Here we look at 9 crystals of space group P-4m2 that contain platinum. Their shear modulus, elastic constant C44, volume per atom and minimum optical phonon frequency were calculated with PET-OMat-S in UPET and are given in the table.

```
crystal,shear modulus (GPa),C44 (GPa),volume per atom (Å³),min. optical phonon at Γ (cm⁻¹)
Mn3Co3Pt2,82,113.4,12.7,88.79
FeNi3PdPt3,77,96.3,13.4,87.61
Mn3Fe2Pt3,70,95.4,13.7,73.97
Fe3Pd3Pt2,62,84.6,14.3,80.30
ScTaFe3Pt3,65,88.9,14.7,81.67
MnCoPd3Pt3,66,93.3,14.8,80.18
Ni3Pt3Sn2,59,64.0,15.0,64.19
Ni3Pt3Sb2,24,15.1,15.1,39.77
Pt2NCl,24,11.3,15.8,100.11
```

The largest volume per atom belongs to Pt2NCl (15.8 Å³). The smallest volume per atom belongs to Mn3Co3Pt2 (12.7 Å³). The volume per atom and the elastic constant C44 mostly move in opposite directions here. The tendency does not hold everywhere. Compare MnCoPd3Pt3 and Fe3Pd3Pt2: the volume per atom is 14.8 Å³ for MnCoPd3Pt3 and 14.3 Å³ for Fe3Pd3Pt2, while the elastic constant C44 is 93.3 GPa for MnCoPd3Pt3 and 84.6 GPa for Fe3Pd3Pt2, so the elastic constant C44 of MnCoPd3Pt3 is higher. Ni3Pt3Sn2 and Ni3Pt3Sb2 have nearly the same volume per atom (15.0 Å³ and 15.1 Å³) but clearly different elastic constants C44: 64.0 GPa and 15.1 GPa. The mean volume per atom is 13.7 Å³ for the 3 crystals that contain manganese and 14.7 Å³ for those that do not.